Take 9 crystals that contain barium. Their density and formation energy were worked out with PET-MAD-S 1.6 in UPET, and that is what the table shows. We didn't calculate the mean atomic mass. You can read it off the chemical formula.

```
crystal              density (g/cm³)  mean atomic mass (u)  formation energy (eV/atom)
Ba4ScNbSe8 (C2/m)              5.114                 94.21                       -1.94
Ba3Zr3Sn2C2 (P-4m2)            6.064                 94.71                       -0.11
BaCaCl2F2 (Imma)               3.797                 47.72                       -3.56
BaZn2Si2 (Imm2)                5.280                 64.85                       -0.26
BaMgF4 (Cmc2_1)                4.565                 39.60                       -4.05
BaS2 (Cmmm)                    3.716                 67.15                       -1.67
BaSe2 (C2/c)                   4.854                 98.42                       -1.64
Ba2CuH6 (Cmce)                 4.738                 38.25                       -0.40
BaHI (P4/nmm)                  5.066                 88.41                       -1.53
```

If you run down the column, Ba3Zr3Sn2C2 has the highest density at 6.064 g/cm³, and BaS2 has the lowest at 3.716 g/cm³. There is a tendency here: where the density is higher, the formation energy is usually higher too. The tendency does not hold for every pair. Ba4ScNbSe8 has the higher density (5.114 g/cm³ against 4.738 g/cm³ for Ba2CuH6), yet its formation energy of -1.94 eV/atom is lower than that of Ba2CuH6, at -0.40 eV/atom.